## Maximum gap near the Fermi level and maximum atomic spin moment calculated for point defects in crystals that contain oxygen

The table below gives maximum gap near the Fermi level and maximum atomic spin moment for 16 point defects in crystals that contain oxygen. All values were obtained from revTPSS calculations carried out in VASP 6.6.1. All structures used here were relaxed beforehand with PBEsol.

```
crystal,crystal structure,defect,max. gap near the Fermi level (eV),max. spin moment of an atom (μB)
MgSb2O6,P4_2/mnm,"Sb vacancy, cell of 35 atoms",0.87,0.64
SrAl2B2O7,R32,"Al vacancy, cell of 35 atoms",3.59,0.85
YAl3O6,R3,"Al vacancy (site 2 of 3), cell of 39 atoms",4.74,0.33
LiNbO3,R-3,"Hf-doped, cell of 40 atoms",4.00,0.08
Li4GeO4,Cmcm,"V-doped, cell of 36 atoms",3.25,0.86
Zr2HfGeO8,I-4,"N-doped, cell of 24 atoms",2.45,0.51
TaNbO5,Pm,"Ta vacancy, cell of 27 atoms",1.06,0.88
Si2GeO6,C2,"Ge vacancy, cell of 35 atoms",3.43,0.74
CaCdO2,P-4m2,"Ca vacancy, cell of 31 atoms",1.27,0.30
Na2CO3,C2/m,12.5% B,4.10,0.26
SnSiO4,P-42_1m,"Nb-doped, cell of 24 atoms",1.76,0.75
HfSiO4,I4_1/amd,"Nb-doped, cell of 36 atoms",3.24,0.88
Li8SnO6,R-3,6.25% Pb,1.44,0.28
Mg2GeSnO6,R3,"Ge vacancy, cell of 39 atoms",2.59,0.51
Zn2SiSnO6,P2_1/c,"Ga-doped, cell of 40 atoms",2.10,0.07
ZrHfO4,P-4m2,"12.5% Ta, +1.2% biaxial strain in the (001) plane",3.75,0.54
```

Among these crystals, the Al vacancy in YAl3O6 has the largest maximum gap near the Fermi level, 4.74 eV, and the Sb vacancy in MgSb2O6 the smallest, 0.87 eV. For these crystals, knowing the maximum atomic spin moment says little about the maximum gap near the Fermi level.